Calculated minimum direct gap, electron affinity and ionisation energy of films with (11-20) faces

Calculations with RPBE in GPAW supply the minimum direct gap, electron affinity and ionisation energy of the 15 films with (11-20) faces shown below. These calculations start from structures that had been relaxed with PBE.

| crystal | crystal structure | film | minimum direct gap (eV) | electron affinity (eV) | ionisation energy (eV) |
|---|---|---|---|---|---|
| GaAlN2(11-20) | P3m1 | 4.8 Å | 1.6 | 3.713 | 5.3 |
| ScInN2(11-20) | – | 7 Å, Sc at the surface | 1.4 | 2.308 | 3.7 |
| InCuTe2(11-20) | P3m1 | 8.8 Å | 0.3 | 4.147 | 4.4 |
| ZnBeSe2(11-20) | P3m1 | 5.8 Å | 2.9 | 2.991 | 5.9 |
| Si2GeC(11-20) | P3m1 | 7.0 Å | 0.3 | 4.190 | 4.5 |
| Cd2AsCl(11-20) | P3m1 | 9.0 Å | 0.9 | 4.148 | 5.0 |
| HgCdSe2(11-20) | P3m1 | 6.6 Å | 1.4 | 4.211 | 5.6 |
| SiGeSn2(11-20) | R3m | 6.5 Å, H-capped | 1.5 | 3.313 | 4.6 |
| Pb2SeS(11-20) | R-3m | 8.6 Å | 1.4 | 3.288 | 4.7 |
| AlGaB2N4(11-20) | P3m1 | 7.2 Å | 2.1 | 2.804 | 4.9 |
| Ge(11-20) | P6_3/mmc | 4.1 Å, H-capped | 3.2 | 2.385 | 5.2 |
| GaCuPCl(11-20) | R3m | 5.8 Å | 1.4 | 4.179 | 5.4 |
| MgCd2Te3(11-20) | P3m1 | 7.0 Å | 1.9 | 3.482 | 5.3 |
| AlIn2AsP2(11-20) | P3m1 | 8.3 Å | 1.5 | 3.644 | 5.1 |
| Li2ClF(11-20) | P3m1 | 7.1 Å | 5.6 | 1.559 | 7.2 |

The values of electron affinity lie between 1.559 eV, found for Li2ClF(11-20), and 4.211 eV, found for HgCdSe2(11-20). Taken as a whole, the table shows a smaller minimum direct gap for crystals whose electron affinity is larger. Compare MgCd2Te3(11-20) and ScInN2(11-20): the electron affinity is larger for MgCd2Te3(11-20) (3.482 eV against 2.308 eV), whereas the minimum direct gap of MgCd2Te3(11-20) is larger (1.9 eV against 1.4 eV). This does not follow the tendency. The mean electron affinity is 3.947 eV for the 3 crystals that contain cadmium, as against 3.210 eV for the rest of the table.